With ABINIT, the density, mean nearest-neighbour distance, formation energy and band gap were computed at the PBEsol level for 17 crystals that contain titanium, which are collected in the following table.

| crystal | density (g/cm³) | mean nearest-neighbour distance (Å) | formation energy (eV/atom) | band gap (eV) |
|---|---|---|---|---|
| ZrTi2Os3 (P-3m1) | 13.7 | 2.663 | -0.618 | 0.000 |
| HfTi (Pmm2) | 9.8 | 2.790 | 0.007 | 0.000 |
| TiAlCuPt (F-43m) | 9.8 | 2.636 | -0.723 | 0.000 |
| HfTiC2 (P4/mmm) | 9.3 | 2.230 | -0.915 | 0.000 |
| TiRh (CsCl type) | 8.6 | 2.662 | -0.722 | 0.000 |
| TiPbBi2O6 (R3) | 8.5 | 2.092 | -1.722 | 2.050 |
| Y4Hf3TiO14 (R-3m) | 7.1 | 2.070 | -3.586 | 2.985 |
| Sr2HfTiO6 (I4/m) | 6.6 | 2.093 | -3.359 | 2.774 |
| Sr2HfTiO6 (P4/mmm) | 6.5 | 2.126 | -3.331 | 1.857 |
| BaSrTiSnO6 (I-4) | 6.3 | 2.121 | -2.752 | 3.041 |
| BaSrTiO4 (I4mm) | 5.6 | 2.149 | -3.109 | 1.940 |
| BaTiAl2O6 (P4/mmm) | 5.5 | 1.978 | -2.651 | 0.423 |
| TiZnO3 (R-3) | 5.3 | 1.897 | -2.479 | 3.110 |
| Ti6O (P-31m) | 4.9 | 2.069 | -0.865 | 0.000 |
| TiSi3O8 (Pmmm) | 4.2 | 1.786 | -2.823 | 1.100 |
| TiSi (rock salt) | 4.0 | 2.518 | -0.494 | 0.000 |
| Ti3SiC4 (P-43m) | 3.7 | 1.956 | -0.036 | 0.619 |

The mean nearest-neighbour distance and the density largely increase together: the higher the density, the larger the mean nearest-neighbour distance in most cases. An exception to this tendency is Y4Hf3TiO14: its density is higher than that of TiSi (7.1 g/cm³ against 4.0 g/cm³), yet its mean nearest-neighbour distance is smaller (2.070 Å against 2.518 Å). Although the density is almost equal for TiRh and TiPbBi2O6, at 8.6 g/cm³ and 8.5 g/cm³, the mean nearest-neighbour distance differs markedly: 2.662 Å for TiRh against 2.092 Å for TiPbBi2O6.